## Calculated minimum direct gap and mean nearest-neighbour distance for sheets that contain tellurium

The table lists the minimum direct gap and mean nearest-neighbour distance of 8 sheets that contain tellurium, calculated with PBE in GPAW.

```
crystal	minimum direct gap (eV)	mean nearest-neighbour distance (Å)
Al4Te2SeS	1.4	2.522
BiPTeSe2	0.5	2.613
Ge4Te3Se	0.9	2.659
HgSnTeSe	1.3	2.724
InBiTeSe2	1.0	2.869
GeSn3Te4	0.5	2.961
YGeSbTe4	0.7	2.996
Bi5SbTe9	1.1	3.086
```

Al4Te2SeS shows the smallest mean nearest-neighbour distance, 2.522 Å, and Bi5SbTe9 the largest, 3.086 Å. Knowing the minimum direct gap tells us little about the mean nearest-neighbour distance here.